**Calculated Young's modulus and maximum zone-centre phonon frequency without LO shift for crystals of space group C2**

This table gives the Young's modulus and maximum zone-centre phonon frequency without LO shift of 7 crystals of space group C2. The values are results of calculations with MACE-MPA-0+D3(BJ) in MACE.

| crystal | Young's modulus (GPa) | max. phonon at Γ, no LO shift (cm⁻¹) |
|---|---|---|
| HfTiI8 | 16 | 248.3 |
| TiNbI8 | 20 | 235.9 |
| ZrHf2Ti2S10 | 65 | 339.7 |
| Si3CO8 | 103 | 1153.6 |
| LaLuNb2O8 | 151 | 788.7 |
| Si2CO6 | 167 | 1150.5 |
| LuInSi2O7 | 172 | 1090.1 |

Of all entries, Si3CO8 has the highest maximum zone-centre phonon frequency without LO shift (1153.6 cm⁻¹). At the other end stands TiNbI8, with 235.9 cm⁻¹. The maximum zone-centre phonon frequency without LO shift and the Young's modulus tend to rise together. Where the maximum zone-centre phonon frequency without LO shift is higher, the Young's modulus is mostly higher too.

Compare Si3CO8 and LuInSi2O7. The maximum zone-centre phonon frequency without LO shift of Si3CO8 is higher, at 1153.6 cm⁻¹ against 1090.1 cm⁻¹. Yet its Young's modulus is lower: 103 GPa against 172 GPa. In maximum zone-centre phonon frequency without LO shift, Si3CO8 and Si2CO6 are nearly alike, at 1153.6 cm⁻¹ and 1150.5 cm⁻¹. In Young's modulus they differ clearly, at 103 GPa and 167 GPa. The 4 crystals that contain oxygen have a mean maximum zone-centre phonon frequency without LO shift of 1045.7 cm⁻¹. For the others, the mean is 274.6 cm⁻¹.